**Calculated band gaps of crystals of space group Pmn2_1 that contain oxygen**

The table below lists the band gaps of 7 crystals of space group Pmn2_1 that contain oxygen, calculated with PBE in GPAW 26.7.0 with local orbitals. The crystal structures were relaxed beforehand with another method, PBEsol. The mean atomic mass is not a calculated result. It follows directly from the formula.

| crystal | mean atomic mass (u) | band gap (eV) |
|---|---|---|
| TiWO5 | 45 | 0.6 |
| MgZnO2 | 30 | 1.8 |
| SiGeO4 | 27 | 2.7 |
| YTi2AgO6 | 39 | 1.4 |
| HfWO5 | 63 | 0.7 |
| WSnO5 | 55 | 0.6 |
| YTi2AuO6 | 48 | 1.2 |

Where the band gap is larger, the mean atomic mass is usually lower. One pair that goes against it is HfWO5 (band gap 0.7 eV, mean atomic mass 63 u) and TiWO5 (band gap 0.6 eV, mean atomic mass 45 u). HfWO5 has the larger band gap, yet its mean atomic mass is higher. Mean band gap: 0.6 eV for the 3 crystals that contain tungsten, 1.8 eV for all others. Keep in mind that PBE usually gives band gaps below the measured values.